**Results for crystals of space group C222 that contain oxygen: formation energy, lattice parameter a and density**

The table below lists the formation energy, lattice parameter a and density of 15 crystals of space group C222 that contain oxygen, calculated with SevenNet-0 in SevenNet. The mean atomic mass is derived from the formula alone and is included for reference.

```
crystal     formation energy (eV/atom)   a (Å)  mean atomic mass (u)  density (g/cm³)
TiSi2O6                          -2.91  5.1714                    22              2.3
Si2GeO6                          -2.42  5.1643                    25              2.8
ZrSi2O6                          -2.93  5.2100                    27              2.5
TiGe2O6                          -2.11  5.4429                    32              2.9
MgZn2O3                          -1.86  4.6373                    34              4.5
HfSi2O6                          -3.01  5.2056                    37              3.5
ZrGe2O6                          -2.14  5.4671                    37              3.1
ZrHfSi2O8                        -2.85  5.3441                    38              5.3
Ge2SnO6                          -1.51  5.5191                    40              3.6
ZrHfTi2O8                        -3.25  5.5542                    41              5.2
HfTi2NbO8                        -3.03  5.5451                    41              5.3
MgZn3Cd2O6                       -1.50  4.8068                    45              5.4
ZrHfGe2O8                        -2.46  5.5156                    45              5.9
Zr2HfGeO8                        -2.93  5.5935                    47              5.7
Hf2GeO6                          -2.77  6.0594                    58              4.4
```

On the whole, the mean atomic mass tends to rise with the lattice parameter a. For TiGe2O6 and MgZn3Cd2O6 the pattern is reversed: TiGe2O6 has the larger lattice parameter a (5.4429 Å vs 4.8068 Å) but the lower mean atomic mass (32 u vs 45 u). TiSi2O6 and MgZn2O3 provide a further counter-example. The lattice parameter a is larger for TiSi2O6 than for MgZn2O3, at 5.1714 Å and 4.6373 Å respectively, whereas the mean atomic mass of TiSi2O6 (22 u) is lower than that of MgZn2O3 (34 u).